## Band gap and elastic constant C33 calculated for crystals that contain oxygen

Using GPAW 26.7.0, we computed the band gap and elastic constant C33 of 16 crystals that contain oxygen at the PBEsol level. The results are listed in the table.

```
crystal             band gap (eV)  C33 (GPa)
HfSnO4 (P-42_1m)             2.60      412.8
LuY2ScO6 (P-6m2)             3.03      220.7
CdSnO2 (I4mm)                0.68      170.2
MoSeO (P4/nmm)               0.00       44.5
SrHf2SnO6 (P4/mmm)           2.95      390.6
Cu7AgO4 (R-3m)               0.39      106.0
VO2 (rutile)                 0.00      433.3
NaReO4 (I4_1/amd)            4.16       47.2
BaSrHf2O6 (P4/mmm)           3.59      362.3
ZrO2 (P4_2/mnm)              3.59      462.7
YTaSi2O8 (I-4)               3.41      318.9
NaCaO2 (P4/mmm)              0.00      171.3
BaPdO2 (P4/mmm)              0.00      139.1
YAlO3 (P3m1)                 2.86       76.4
CaAlBiO (P6_3mc)             0.70       80.5
La2LuScO6 (P-6m2)            3.15      204.8
```

The highest elastic constant C33 in the table belongs to ZrO2 (462.7 GPa) and the lowest elastic constant C33 to MoSeO (44.5 GPa). The elastic constant C33 does not follow the band gap in any clear way across the table. The 3 crystals that contain hafnium have a mean elastic constant C33 of 388.6 GPa, compared with 190.4 GPa for the remaining crystals.